We run UPET with PET-OMAD-S on 16 crystals of space group P4mm and report their calculated volume per atom, minimum optical phonon frequency and maximum zone-centre phonon frequency without LO shift in the table. Unlike the other columns, the mean atomic mass depends only on the formula.

| crystal | volume per atom (Å³) | min. optical phonon at Γ (cm⁻¹) | max. phonon at Γ, no LO shift (cm⁻¹) | mean atomic mass (u) |
|---|---|---|---|---|
| Cu3Sn2Bi3 | 21.8 | −26.6 | 131.7 | 132 |
| Hf2CdAg | 19.9 | 82.5 | 157.8 | 144 |
| Cu4SbAs | 14.8 | 71.8 | 221.2 | 75 |
| SrHg2AsP | 27.4 | 15.8 | 267.1 | 119 |
| TiCuIrW | 14.3 | 155.3 | 277.8 | 122 |
| SrCd2AsP | 27.1 | 60.4 | 292.9 | 84 |
| SrZn2AsP | 23.4 | 73.5 | 314.5 | 65 |
| TaV2MoGe2 | 14.6 | 88.5 | 323.4 | 87 |
| BaMg2AsP | 28.5 | 70.0 | 368.8 | 58 |
| TaAlCoRu | 13.6 | 147.3 | 379.2 | 92 |
| PbZrO3 | 14.4 | −58.9 | 534.9 | 69 |
| Hf3WCN3 | 11.2 | 67.4 | 624.5 | 97 |
| SnPbO3 | 13.7 | −63.5 | 633.5 | 75 |
| Ba2ZrTiO6 | 13.7 | 85.0 | 740.0 | 51 |
| BaSrTi2O6 | 12.2 | −86.0 | 743.4 | 42 |
| WTeO6 | 14.3 | −144.4 | 944.7 | 51 |

A larger volume per atom tends to go with a lower maximum zone-centre phonon frequency without LO shift in this set. BaMg2AsP and Cu4SbAs run against this tendency: BaMg2AsP has the larger volume per atom of the two (28.5 Å³ against 14.8 Å³), yet its maximum zone-centre phonon frequency without LO shift, 368.8 cm⁻¹, is higher than that of Cu4SbAs, 221.2 cm⁻¹. WTeO6 and Hf3WCN3 likewise break the pattern. WTeO6 shows the larger volume per atom, 14.3 Å³ compared with 11.2 Å³, but its maximum zone-centre phonon frequency without LO shift is higher, at 944.7 cm⁻¹ compared with 624.5 cm⁻¹ for Hf3WCN3. The volume per atom reaches its maximum for BaMg2AsP (28.5 Å³) and its minimum for Hf3WCN3 (11.2 Å³). The phonon table uses negative numbers for imaginary frequencies. Each of these signals that the structure, as given, is not stable in this form.